# Mean nearest-neighbour distance and density of crystals of space group C2/c

We report mean nearest-neighbour distance and density of 15 crystals of space group C2/c, all computed with PET-OMat-S using UPET 0.3.1.

```
crystal    mean nearest-neighbour distance (Å)  density (g/cm³)
NiPd3                                    2.654            10.97
SnO2                                     1.986             4.98
Ca3Al2N4                                 2.094             3.13
YNbO4                                    1.978             5.35
BaN2                                     1.710             4.73
Li5ZrP3                                  2.536             2.27
Si5Sn3                                   2.458             4.02
Mg3Ga2N4                                 2.027             4.22
Sc3AlInN5                                2.177             5.13
Y5Ru2                                    2.792             5.88
YGa2N3                                   2.108             6.41
Mg3In2N4                                 2.111             4.77
Li5HfP3                                  2.525             3.21
Nb2O5                                    1.885             4.95
Li5TiP3                                  2.444             1.95
```

The mean nearest-neighbour distance is largest for Y5Ru2, at 2.792 Å, and smallest for BaN2, at 1.710 Å. Mean nearest-neighbour distance and density show no clear relation in this table. The mean nearest-neighbour distance is not monotonic down the group (Li5TiP3 2.444 Å, Li5ZrP3 2.536 Å, Li5HfP3 2.525 Å).